We used VASP with SCAN to calculate the minimum direct gaps of 8 crystals of space group P-6m2. The table shows what came out. Before these calculations, the crystal structures had been relaxed with PBEsol. We did not need any calculation for the mean atomic mass, because it comes straight from the formula.

```
crystal    minimum direct gap (eV)  mean atomic mass (u)
SiC                          2.449                  20.0
Li6SbN                       0.730                  22.2
ScAlN2                       2.313                  25.0
ScGaN2                       0.758                  35.7
Sc2ZnSnO6                    0.723                  37.0
Sc2GaInO6                    3.100                  37.0
ScInN2                       0.997                  46.9
Ca2SbBr                      1.739                  70.5
```

The minimum direct gap and the mean atomic mass do not seem to be connected in any clear way here. For the 4 crystals in the table that contain nitrogen, the mean minimum direct gap comes to 1.200 eV. For all the others it is 2.003 eV.